The 18 films with (110) faces in the table below were calculated with HSE06 in VASP, and for each we give the ionisation energy and band gap. We used structures that had previously been relaxed with PBE.

```
crystal       crystal structure                     film  ionisation energy (eV)  band gap (eV)
ZrO2(110)              I4_1/amd                    7.1 Å                     7.0          4.789
AlHO2(110)                 Pnma                    6.9 Å                     7.2          4.789
Mg3ZnO4(110)             P4/mmm                    6.4 Å                     5.9          3.785
BeS(110)            zinc blende                    8.6 Å                     7.2          3.695
SiS2(110)                 I-42d                   11.4 Å                     7.5          3.521
BiVO4(110)             I4_1/amd                    7.8 Å                     8.4          3.459
Al3PN2(110)              Cmc2_1                   15.1 Å                     6.3          3.331
Si(110)                 diamond          5.8 Å, H-capped                     5.3          2.218
AlP(110)            zinc blende                   11.7 Å                     6.2          1.996
HgSe(110)           zinc blende                    4.4 Å                     5.9          1.890
GaP(110)            zinc blende                   11.7 Å                     5.8          1.881
AlAs(110)           zinc blende                    8.1 Å                     5.8          1.874
ZnSe2(110)                 Pa-3                    6.7 Å                     5.6          1.645
YScInN3(110)               I4mm                    9.5 Å                     4.3          1.622
HgCdSe2(110)             Pmn2_1                   11.4 Å                     6.0          1.492
Ge(110)                 diamond         18.3 Å, H-capped                     4.7          0.928
Mg2Si(110)                    –  11 Å, Mg at the surface                     4.2          0.698
RbKAu2(110)             Heusler                   14.5 Å                     3.4          0.657
```

Looking at the ionisation energy, the largest value belongs to BiVO4(110) (8.4 eV) and the smallest to RbKAu2(110) (3.4 eV). On the whole, the band gap rises with the ionisation energy. One departure concerns HgCdSe2(110) and Si(110). With 6.0 eV, HgCdSe2(110) has a higher ionisation energy than Si(110) with 5.3 eV, but its band gap is smaller: 1.492 eV compared with 2.218 eV. Mg3ZnO4(110) and AlAs(110) have almost the same ionisation energy (5.9 eV and 5.8 eV) but a clearly different band gap: 3.785 eV against 1.874 eV.